## A table of formation energy, volume per atom and Fermi velocity for crystals of space group Cmmm that contain gold

Calculations with PBEsol in VASP supply the formation energy, volume per atom and Fermi velocity of 9 crystals of space group Cmmm that contain gold, which the following table sets side by side. One column, the mean atomic mass, stands apart: the formula determines it, not the calculations.

```
crystal  formation energy (eV/atom)  mean atomic mass (u)  volume per atom (Å³)  mean Fermi velocity (×10⁵ m/s)
AuPt3                         0.041                 195.6                 15.45                            3.95
AgAu3                        -0.038                 174.7                 16.86                           11.63
ZnAu3                        -0.108                 164.1                 16.36                            9.57
CuAu3                         0.004                 163.6                 15.80                           10.75
MnAu3                         0.054                 161.5                 16.47                            5.77
AuSn                         -0.055                 157.8                 21.18                           11.80
AuPd3                        -0.030                 129.1                 15.14                            2.75
AuRh3                         0.179                 126.4                 14.34                            3.17
Nb3Au                        -0.115                 118.9                 17.22                            4.66
```

AuSn has the highest Fermi velocity in the table, 11.80 ×10⁵ m/s, while AuPd3 has the lowest, 2.75 ×10⁵ m/s. Crystals with a larger volume per atom mostly have a higher Fermi velocity as well.

Compare Nb3Au with CuAu3. The volume per atom is larger for Nb3Au, 17.22 Å³ against 15.80 Å³, and still the Fermi velocity of Nb3Au is lower: 4.66 ×10⁵ m/s against 10.75 ×10⁵ m/s. With a volume per atom of 16.36 Å³ against 16.47 Å³, ZnAu3 and MnAu3 look alike, yet their Fermi velocities differ clearly: 9.57 ×10⁵ m/s for ZnAu3, 5.77 ×10⁵ m/s for MnAu3.